**Comparison of density, width of the top valence band and minimum direct gap across crystals that contain selenium**

Listed below are the density, width of the top valence band and minimum direct gap of 7 crystals that contain selenium. None of the values is taken from experiment: each was calculated with PBE+D3(BJ), with the unnamed plane-wave code used for the runs.

| crystal | structure | density (g/cm³) | top valence band width (eV) | minimum direct gap (eV) |
|---|---|---|---|---|
| GaSe | P6_3/mmc | 5.03 | 2.2 | 0.9 |
| WSe2 | P6_3/mmc | 9.54 | 1.5 | 1.6 |
| MoSe2 | 2H-MoS2 type | 7.12 | 1.4 | 1.5 |
| InSe | P6_3/mmc | 5.45 | 1.7 | 0.4 |
| GeSe | GeS type | 5.35 | 1.5 | 0.9 |
| WSe2 | 2H-MoS2 type | 9.53 | 1.5 | 1.6 |
| SnSe2 | CdI2 type | 5.99 | 2.0 | 0.8 |

If the crystals are compared pairwise, the one with the higher density mostly also has the larger minimum direct gap. Exceptions do occur. For InSe, a density of 5.45 g/cm³ is found together with a minimum direct gap of 0.4 eV, and for GaSe, a density of 5.03 g/cm³ together with a minimum direct gap of 0.9 eV. Thus InSe has the higher density, but its minimum direct gap is smaller.

If InSe is compared with GeSe, the values of density, 5.45 g/cm³ and 5.35 g/cm³, are seen to be close, while those of minimum direct gap, 0.4 eV and 0.9 eV, are not. The density ranges from 5.03 g/cm³ for GaSe to 9.54 g/cm³ for WSe2 (P6_3/mmc).